Crystals that contain zirconium: calculated band gaps

Calculations with PBE in GPAW provided the band gaps of the 9 crystals that contain zirconium listed here. Before these calculations, all structures had been relaxed with PBEsol. Mean atomic masses are obtained from the chemical formula, not from the calculations.

| crystal | band gap (eV) | mean atomic mass (u) |
|---|---|---|
| ZrSi5Ge6 (C2) | 0.3 | 55.62 |
| Sr3ZrHf2O9 (P4/mmm) | 3.5 | 57.00 |
| ZrGePbO6 (P2) | 2.3 | 51.89 |
| ZrHfTi2Si8 (Cm) | 0.0 | 49.18 |
| Zr2SiGe3 (Cm) | 0.0 | 71.40 |
| Zr2SnPb3O9 (Pm) | 2.6 | 71.12 |
| Zr5WN6 (C2/m) | 0.0 | 60.33 |
| PbZrO3 (Pnma) | 2.7 | 69.28 |
| SrZrZn6Ge3 (P-6) | 0.0 | 71.73 |

The 4 crystals that contain oxygen have a mean band gap of 2.8 eV. For the others, the mean is 0.1 eV. No clear link between the band gap and the mean atomic mass is apparent in these data.